### Poisson's ratio and Debye temperature in a set of crystals that contain manganese

The Poisson's ratio and Debye temperature shown here for 7 crystals that contain manganese were obtained by calculation, with PET-OMat-S as the method and UPET as the program. Unlike the other columns, the mean atomic mass needs no calculation beyond the chemical formula.

| crystal | structure | Poisson's ratio | elastic Debye temperature (K) | mean atomic mass (u) |
|---|---|---|---|---|
| Eu2MnCrBi4 | Imm2 | 0.22 | 170.9 | 156 |
| MnCoAs | half-Heusler | 0.33 | 366.8 | 63 |
| MnCo2 | cubic Laves | 0.35 | 372.8 | 58 |
| MnFe4Ni8PdPt2 | Fmm2 | 0.27 | 395.2 | 78 |
| MnCo | P4/mmm | 0.19 | 552.8 | 57 |
| NaMnO2 | C2/m | 0.21 | 576.9 | 27 |
| Ca2TiMnO6 | P4/mmm | 0.24 | 738.0 | 28 |

No crystal in the table exceeds Ca2TiMnO6 in Debye temperature, which reaches 738.0 K there, and none falls below Eu2MnCrBi4, at 170.9 K. There is an inverse tendency here: a higher Debye temperature usually comes with a lower mean atomic mass. MnFe4Ni8PdPt2 does not fit this tendency: its Debye temperature is higher than that of MnCoAs (395.2 K against 366.8 K), yet its mean atomic mass is higher (78 u against 63 u).